The table below lists the formation energy, elastic constant C12, elastic constant C11 and mean nearest-neighbour distance of 15 crystals that contain nickel. All values were calculated with PET-OMat-S in UPET.

```
crystal	formation energy (eV/atom)	C12 (GPa)	C11 (GPa)	mean nearest-neighbour distance (Å)
NiPt2Rh (P3m1)	0.03	167.5	354	2.62
InNiCu2 (F-43m)	0.00	128.7	126	2.62
CdNi4Ge (P-6m2)	-0.01	181.3	218	2.44
Nb8GaNi2Si (P422)	-0.27	133.1	267	2.59
NiPtSi (I-4m2)	-0.60	134.5	248	2.40
TiNi4W (F-43m)	-0.13	153.1	316	2.49
NiAgRu2 (I4/mmm)	0.51	187.4	279	2.62
FeCoNi6 (P4/mmm)	-0.03	136.8	250	2.48
CoNi7 (Fm-3m)	0.01	155.8	273	2.48
Ni3Ag (Fm-3m)	0.28	173.0	139	2.53
NiMo (P4/nmm)	0.07	225.3	265	2.56
VNiSi (P-62m)	-0.55	124.2	320	2.36
Co2NiRuSi8 (R3m)	-0.39	112.3	205	2.32
InNiAuSn (P3m1)	-0.21	75.0	112	2.65
Al3Ni4Cu (P4/mmm)	-0.51	139.5	195	2.48
```

Of the crystals in the table, NiAgRu2 had the highest formation energy, at 0.51 eV/atom, and NiPtSi the lowest, at −0.60 eV/atom. The elastic constant C12 and the formation energy tended to rise together: where the elastic constant C12 was higher, the formation energy was usually higher as well. A comparison of NiPtSi and InNiAuSn gave a contrary result: NiPtSi had a higher elastic constant C12 (134.5 GPa, against 75.0 GPa for InNiAuSn), but its formation energy was lower (−0.60 eV/atom, against −0.21 eV/atom). For the rest of the table the mean formation energy was 0.00 eV/atom, whereas for the 4 crystals that contain silicon it was −0.45 eV/atom.